For 12 films with (010) faces, the density of states near the Fermi level and work function were calculated with PBE. The calculations were run in VASP, and the results are collected in the table.

| crystal | crystal structure | film | DOS within 0.2 eV of the Fermi level (states/eV per atom) | work function (eV) |
|---|---|---|---|---|
| LaSi(010) | Pnma | 8.0 Å | 0.8 | 2.9 |
| Ti5CN4(010) | Immm | 8.5 Å | 0.4 | 3.1 |
| CsYAg8(010) | C2/m | 4.7 Å | 0.5 | 3.5 |
| V2C(010) | Pbcn | 11.5 Å | 0.8 | 3.6 |
| ZrHfNiP(010) | P2_1/m | 3.6 Å | 1.2 | 3.6 |
| TiWSi2(010) | P-6m2 | 4.5 Å | 1.0 | 3.8 |
| WSiGe(010) | Cmmm | 8.1 Å | 0.5 | 4.4 |
| Al2CoNi2(010) | Imm2 | 3.5 Å | 1.2 | 4.5 |
| NiPtGe2(010) | Pmn2_1 | 5.6 Å | 0.6 | 4.5 |
| TiMo(010) | Cmmm | 16.4 Å | 1.2 | 4.6 |
| W3Si5Ge(010) | Imm2 | 4.9 Å | 0.5 | 4.9 |
| CoAuSe4(010) | P2_1/c | 12.0 Å | 0.6 | 5.1 |

The work function cannot be told from the density of states near the Fermi level here, since no clear relation between the two is found.